### Calculated layer spacing, electron affinity, minimum direct gap and ionisation energy of sheets that contain selenium

This table contains 12 sheets that contain selenium. For each, the layer spacing, electron affinity, minimum direct gap and ionisation energy were calculated with HSE06+D3 in VASP 6.6.1.

| crystal | form | layer spacing (Å) | electron affinity (eV) | minimum direct gap (eV) | ionisation energy (eV) |
|---|---|---|---|---|---|
| AlIn2Se3 | 2 layers | 8.547 | 3.8 | 2.39 | 6.21 |
| Ga2Se5 | 2 layers | 6.394 | 3.7 | 2.46 | 5.89 |
| ZrSn3Se8 | 2 layers | 6.381 | 5.6 | 1.34 | 6.44 |
| MgPSe3 | 3 layers | 6.787 | 3.5 | 3.06 | 6.60 |
| SbSe2 | 4 layers | 5.091 | 3.8 | 1.61 | 5.13 |
| Hf2TiSe4S2 | 2 layers | 6.237 | 5.1 | 0.97 | 6.04 |
| Al2Se5 | 4 layers | 6.431 | 3.7 | 2.41 | 5.91 |
| Sb2Te2Se | 2 layers | 10.164 | 4.4 | 0.76 | 5.12 |
| In2TeSe | 2 layers | 9.091 | 4.4 | 1.62 | 5.95 |
| HfSe2 | 2 layers | 6.534 | 4.9 | 2.25 | 6.08 |
| Mg2Al2Se5 | 2 layers | 16.064 | 3.2 | 2.25 | 5.47 |
| BiSe2 | 2 layers | 5.099 | 3.7 | 1.95 | 5.30 |

Of all entries, ZrSn3Se8 has the largest electron affinity (5.6 eV) and Mg2Al2Se5 the smallest electron affinity (3.2 eV). Ordering the crystals by minimum direct gap shows that the electron affinity is generally smaller where the minimum direct gap is larger. HfSe2 and SbSe2 depart from this tendency. The minimum direct gap of HfSe2 is larger (2.25 eV against 1.61 eV), but its electron affinity is larger (4.9 eV against 3.8 eV). Averaged over the 3 crystals that contain aluminium, the electron affinity is 3.6 eV. For the remaining crystals it is 4.3 eV.